## Point defects in crystals that contain arsenic: maximum shift of a host atom and defect formation energy

Here are the calculated maximum shift of a host atom and defect formation energy of 15 point defects in crystals that contain arsenic. Method: PBEsol, run in GPAW.

```
crystal        crystal structure                                                defect  max. shift of a host atom (Å)  defect formation energy (eV)
B2AsP                      P-4m2                      P interstitial, cell of 33 atoms                          1.005                          6.01
Zr2As3Se                    P4mm  Zr vacancy (next to 8 As and 1 Se), cell of 23 atoms                          0.076                          4.41
Al4AsP3                       Cm                          As vacancy, cell of 31 atoms                          0.450                          3.77
AlIn5As6                    P3m1            In vacancy (site 4 of 5), cell of 35 atoms                          0.530                          3.09
Ca3Ag3AsP2                   P-6   P vacancy (next to 6 Ag and 3 Ca), cell of 26 atoms                          0.113                          2.15
GaAlAs2                       Cm     As-on-Ga antisite (site 3 of 3), cell of 36 atoms                          0.126                          1.92
Al2AsP                     P-4m2                      H interstitial, cell of 33 atoms                          1.030                          1.81
InAs                    wurtzite                   As-on-In antisite, cell of 36 atoms                          0.042                          1.16
Na3As                   P6_3/mmc                      H interstitial, cell of 25 atoms                          0.680                          0.93
SrZrAs2                     R-3m                   Zr-on-Sr antisite, cell of 28 atoms                          0.175                          0.77
InB2AsP2                   I-4m2                     B-on-P antisite, cell of 30 atoms                          0.308                          0.69
B12BiSb2As3P6                 Pm             B vacancy (site 7 of 9), cell of 23 atoms                          0.243                          0.68
AlGa2As3                      Cm     Ga-on-Al antisite (site 1 of 2), cell of 24 atoms                          0.007                          0.25
Ge3As4                      P31c     As-on-Ge antisite (site 2 of 2), cell of 28 atoms                          0.358                          0.24
AlGaSbAs                    P3m1                   As-on-Sb antisite, cell of 36 atoms                          0.145                         -0.47
```

The maximum shift of a host atom and the defect formation energy show no clear relation in this table. In defect formation energy, the As-on-Sb antisite in AlGaSbAs sits at the bottom with -0.47 eV. The P interstitial in B2AsP sits at the top with 6.01 eV.